# Calculated values of surface energy, band gap and electron affinity for films with (11-20) faces

The table below gives the surface energy, band gap and electron affinity for 14 films with (11-20) faces. All values were obtained from HSE06 calculations carried out in VASP 6.6.1.

| crystal | crystal structure | film | surface energy (J/m²) | band gap (eV) | electron affinity (eV) |
|---|---|---|---|---|---|
| Ge2TeSe(11-20) | R3m | 6.1 Å | 0.326 | 1.119 | 4.14 |
| In4AsP3(11-20) | P3m1 | 10.5 Å | 0.558 | 1.852 | 3.77 |
| KZnP(11-20) | P6_3/mmc | 4.0 Å | 0.453 | 1.902 | 1.31 |
| ScBN2(11-20) | P3m1 | 6.1 Å | -1.145 | 1.939 | 1.27 |
| MgSnPbSe3(11-20) | P3m1 | 8.3 Å | 0.193 | 1.946 | 3.23 |
| CaCu2S2(11-20) | P-3m1 | 15.4 Å | 0.605 | 2.291 | 2.35 |
| MgTe(11-20) | NiAs type | 12.5 Å | 0.333 | 2.345 | 3.86 |
| AlBPN(11-20) | P3m1 | 7.9 Å | 1.391 | 2.597 | 3.04 |
| Zn3HgS4(11-20) | P3m1 | 9.6 Å | 0.307 | 2.679 | 3.79 |
| ZnHgS2(11-20) | R3m | 4.0 Å | 0.199 | 2.889 | 3.61 |
| AlBN2(11-20) | R3m | 7.1 Å | 1.371 | 3.340 | 2.23 |
| GaBiTeO6(11-20) | P312 | 10.4 Å | 1.067 | 3.535 | 4.32 |
| MgS(11-20) | wurtzite | 18.1 Å | 0.586 | 4.528 | 2.66 |
| SrTa2O6(11-20) | P-31m | 10.6 Å | 0.924 | 5.831 | 2.86 |

Across the crystals listed, the electron affinity gives no reliable indication of the surface energy.